Here we collect calculated effective electron mass, effective hole mass and band gap for 11 crystals of three elements. The calculations used PBE+D3 and were run in CP2K. Keep in mind that the mean atomic mass is taken from the formula and is not an outcome of the calculations.

| crystal | structure | electron mass (mₑ) | hole mass (mₑ) | band gap (eV) | mean atomic mass (u) |
|---|---|---|---|---|---|
| GeCO4 | P2_1 | 0.61 | 3.987 | 3.5 | 24.8 |
| NaAlS2 | I4_1/amd | 0.57 | 0.459 | 2.1 | 28.5 |
| AlInO3 | R3c | 0.28 | 2.698 | 2.3 | 38.0 |
| MgZnCl4 | Cmmm | 0.35 | 1.470 | 3.2 | 38.6 |
| Al3InP4 | P-43m | 0.48 | 0.351 | 1.8 | 40.0 |
| InAlN2 | R3m | 0.12 | 0.315 | 0.5 | 42.5 |
| GeSn3S8 | P2/m | 0.54 | 0.833 | 0.8 | 57.1 |
| ZnSn3O4 | Pmm2 | 0.53 | 0.713 | 0.7 | 60.7 |
| In2SeS | R3m | 0.10 | 0.200 | 0.4 | 85.2 |
| BiSCl | Pnma | 0.45 | 0.695 | 1.7 | 92.2 |
| Hg3SeS2 | C2 | 0.66 | 1.223 | 0.8 | 124.1 |

- The band gap is largest for GeCO4 (3.5 eV) and smallest for In2SeS (0.4 eV).
- The mean atomic mass and the band gap tend to move in opposite directions here: a higher mean atomic mass usually comes with a smaller band gap.
- BiSCl and InAlN2 go against this trend. BiSCl has the higher mean atomic mass of the two (92.2 u against 42.5 u), yet its band gap (1.7 eV) is larger than that of InAlN2 (0.5 eV).